## Computed values of density and mean nearest-neighbour distance in crystals that contain tantalum

The table lists density and mean nearest-neighbour distance for 16 crystals that contain tantalum. All values were calculated with SCAN+rVV10 in VASP.

```
crystal                    density (g/cm³)  mean nearest-neighbour distance (Å)
Ta2O5 (Cmmm)                         7.664                                1.926
TaP (I4_1md)                        11.383                                2.510
Zr3TaC4 (Cmmm)                       8.419                                2.288
TaAgO3 (cubic perovskite)            9.103                                2.136
Ti2TaSi6 (C222)                      5.855                                2.550
TaO2 (P4_2/mnm)                     10.150                                1.993
TaSi2 (Fddd)                         9.152                                2.523
NaTaO3 (cubic perovskite)            6.881                                2.129
TiTaSi4 (F222)                       6.704                                2.525
LiTaSe3 (R3c)                        6.486                                2.462
Ti3TaSi8 (C222)                      5.427                                2.524
Ta5NbC3 (P31m)                      14.004                                2.175
KTaO3 (cubic perovskite)             7.067                                2.154
SrTaNiAs2 (I-4m2)                    7.829                                2.646
TiTa3Si8 (C222)                      7.964                                2.527
TaMo (Cmmm)                         14.032                                2.733
```

In this table, the mean nearest-neighbour distance and the density show no clear relation. Of all crystals in the table, TaMo has the largest mean nearest-neighbour distance, with 2.733 Å. Ta2O5 has the smallest, with 1.926 Å.